Calculations with PBEsol in GPAW were carried out for 9 crystals of space group P4_2/nmc, and the resulting formation energy and band gap are collected in the table.

| crystal | formation energy (eV/atom) | band gap (eV) |
|---|---|---|
| Al4Te | 0.2249 | 0.00 |
| Hg3P2 | 0.1853 | 0.00 |
| Cu3P2 | 0.0154 | 0.00 |
| Cd3P2 | −0.0351 | 0.00 |
| Zn3P2 | −0.1682 | 0.24 |
| NaBH4 | −0.3348 | 5.97 |
| TiSe2 | −0.7926 | 0.00 |
| SnO2 | −1.6171 | 0.92 |
| Ge2OF2 | −1.6545 | 2.70 |

In terms of formation energy, Al4Te comes out on top with 0.2249 eV/atom, and Ge2OF2 at the bottom with −1.6545 eV/atom. Formation energy and band gap run roughly against each other: the crystals with a higher formation energy mostly have a smaller band gap.

An exception is found for Zn3P2 and TiSe2: Zn3P2 has the higher formation energy of the two (−0.1682 eV/atom against −0.7926 eV/atom), yet its band gap is larger (0.24 eV against 0.00 eV). A further exception is found for NaBH4 and SnO2: NaBH4 has the higher formation energy of the two (−0.3348 eV/atom against −1.6171 eV/atom), yet its band gap is larger (5.97 eV against 0.92 eV). A steady increase in formation energy is seen when one element is replaced by the next one down its group: Zn3P2 −0.1682 eV/atom, Cd3P2 −0.0351 eV/atom, Hg3P2 0.1853 eV/atom. It should be kept in mind that PBEsol usually underestimates band gaps compared with measurement.